## Table of mean nearest-neighbour distance and density for crystals with the fcc structure

In this exercise we work with 8 crystals with the fcc structure, whose mean nearest-neighbour distance and density were computed at the PET-OMAD-S level in UPET 0.3.1.

```
crystal  mean nearest-neighbour distance (Å)  density (g/cm³)
Ir                                     2.707            22.74
Re                                     2.744            21.17
Tc                                     2.710            11.55
Bi                                     3.491            11.53
Mo                                     2.800            10.27
In                                     3.308             7.45
Ti                                     2.867             4.77
Sc                                     3.218             3.17
```

Mean nearest-neighbour distance and density tend to move in opposite directions here, a larger mean nearest-neighbour distance mostly coming with a lower density. Bi runs against this trend. Its mean nearest-neighbour distance is larger than that of Ti (3.491 Å against 2.867 Å), yet its density is higher (11.53 g/cm³ against 4.77 g/cm³). The mean nearest-neighbour distance ranges from 2.707 Å for Ir up to 3.491 Å for Bi.